The effective electron mass and density of crystals that contain zinc

Here we compare 17 crystals that contain zinc. For each, the table gives the effective electron mass and density. These were calculated with PBE+D3(BJ), using SIESTA.

```
crystal           electron mass (mₑ)  density (g/cm³)
ZnGeN2 (R-3m)                   0.39              7.1
ZnSnO3 (R3c)                    0.18              6.6
ZnCdGeO4 (Pmma)                 0.16              6.2
ZnHgS2 (P6_3mc)                 0.08              6.2
ZnGeN2 (Pna2_1)                 0.17              5.9
MgZn2SnO4 (C2/m)                0.68              5.9
ZnIn2Te4 (I-42m)                0.08              5.7
ZnO (wurtzite)                  0.16              5.6
ZnSnO2 (P4mm)                   0.52              5.5
Zn5CdHg2S8 (Pm)                 0.14              5.3
ZnSiN2 (Pna2_1)                 0.34              4.9
ZnSiN2 (R3m)                    0.22              4.8
Mg2ZnO3 (P-3m1)                 0.30              4.7
Zn3AlGaN4 (Cc)                  0.21              4.5
Zn4SeS3 (P3m1)                  0.17              4.5
MgZn3TeS3 (P3m1)                0.17              4.1
Mg7ZnO8 (P2/m)                  0.33              4.0
```

The density is highest for ZnGeN2 (R-3m) (7.1 g/cm³). It is lowest for Mg7ZnO8 (4.0 g/cm³). There is no clear tendency linking the density to the effective electron mass here. Consider the 3 crystals that contain germanium. Their density averages 6.4 g/cm³. For all other crystals, the average is 5.2 g/cm³.